The maximum zone-centre phonon frequency without LO shift and formation energy of crystals that contain aluminium

I used CP2K with PBE+D3(BJ) to calculate the maximum zone-centre phonon frequency without LO shift and formation energy for 9 crystals that contain aluminium. The table gives the values I obtained.

| crystal | structure | max. phonon at Γ, no LO shift (cm⁻¹) | formation energy (eV/atom) |
|---|---|---|---|
| AlGaIn2Sb4 | R3m | 313 | -0.07 |
| GaAlSb2 | R3m | 323 | -0.10 |
| AlPTe2S2 | C2 | 505 | -0.30 |
| GaAlAs2 | P-4m2 | 372 | -0.36 |
| Al4As3P | Cm | 418 | -0.45 |
| GaAlP2 | P-4m2 | 442 | -0.52 |
| LiAlTe2 | R3m | 438 | -0.64 |
| AlAsO4 | P3_221 | 944 | -1.85 |
| Al2GaInO6 | R3 | 690 | -2.36 |

At the top of the range for formation energy is AlGaIn2Sb4 with -0.07 eV/atom, and at the bottom is Al2GaInO6 with -2.36 eV/atom. Crystals with a higher formation energy mostly have a lower maximum zone-centre phonon frequency without LO shift, though this is a tendency and not a strict rule. For AlPTe2S2 and Al4As3P, the relation is reversed. The formation energy of AlPTe2S2 is higher (-0.30 eV/atom against -0.45 eV/atom), but its maximum zone-centre phonon frequency without LO shift is higher (505 cm⁻¹ against 418 cm⁻¹).

I should point out that these calculations cannot tell whether every one of these crystals can be made. Some of them exist only on paper.